The minimum direct gaps of 16 crystals that contain germanium were calculated with r2SCAN, using VASP 6.6.1, and are collected in the table. Before these calculations, the structures were relaxed with rVV10. The mean atomic mass is not a calculated result. It follows from the formula.

```
crystal       structure  mean atomic mass (u)  minimum direct gap (eV)
GeSiC2            P-6m2                  31.2                     1.87
Sc2Ge2O5          P-3m1                  35.0                     1.22
Y2Ge2O5           P-3m1                  44.8                     1.14
GeS                Pnma                  52.3                     1.55
GeSn3O4              Cm                  61.6                     2.01
Lu2Ge2O5          P-3m1                  63.9                     1.14
Ge4Se3S              Pm                  69.9                     1.37
Ge2Sn2TeSe2S         Pm                  87.5                     0.90
Sc2Ge2Te5         P-3m1                  97.0                     0.83
GeSnTeSe            R3m                  99.5                     0.62
Y2Ge2Te5          P-3m1                 106.8                     1.03
GeBi3SbSe7         P3m1                 114.5                     0.42
InGeBiTe4           R3m                 129.5                     0.91
InGeBi3Te7         P3m1                 142.3                     0.75
GeBi2Te4           R-3m                 143.0                     0.75
GeBi2Te4            R3m                 143.0                     0.42
```

The mean atomic mass tends to fall as the minimum direct gap rises. Compare GeSn3O4 with Sc2Ge2O5: the minimum direct gap is 2.01 eV and 1.22 eV respectively, so GeSn3O4 has the larger minimum direct gap, yet its mean atomic mass is higher (61.6 u against 35.0 u).

These results say nothing about whether every crystal listed can actually be made. Some of them exist only on paper.